For 7 crystals of space group P4/mmm, the density, formation energy and mean nearest-neighbour distance were calculated with revPBE using the unnamed code, and the results are collected in the following table. Unlike the other columns, the mean atomic mass does not come from the calculations. It is fixed by the formula of each crystal.

| crystal | density (g/cm³) | mean atomic mass (u) | formation energy (eV/atom) | mean nearest-neighbour distance (Å) |
|---|---|---|---|---|
| WMoS6 | 3.8 | 59.02 | 0.05 | 2.348 |
| KLaHf2S6 | 4.8 | 72.73 | -1.53 | 2.690 |
| WMoSe6 | 5.1 | 94.20 | 0.21 | 2.480 |
| WMoO6 | 5.5 | 46.97 | -1.84 | 1.918 |
| NbCrC2 | 6.7 | 42.23 | -0.18 | 2.171 |
| KLaHf2O6 | 7.3 | 63.10 | -3.06 | 2.240 |
| BaHf2PbO6 | 8.9 | 79.75 | -2.74 | 2.279 |

Among all entries, the highest density is found for BaHf2PbO6 and the lowest density for WMoS6, with values of 8.9 g/cm³ and 3.8 g/cm³ respectively. Sorting the crystals by formation energy reveals a general tendency for the density to be lower where the formation energy is higher. A counterexample is provided by WMoSe6, whose formation energy of 0.21 eV/atom is higher than the 0.05 eV/atom of WMoS6, while its density of 5.1 g/cm³ is higher than that of WMoS6, which is 3.8 g/cm³. Separating the table into the 3 crystals that contain oxygen and the rest gives mean values of the density of 7.2 g/cm³ and 5.1 g/cm³ respectively.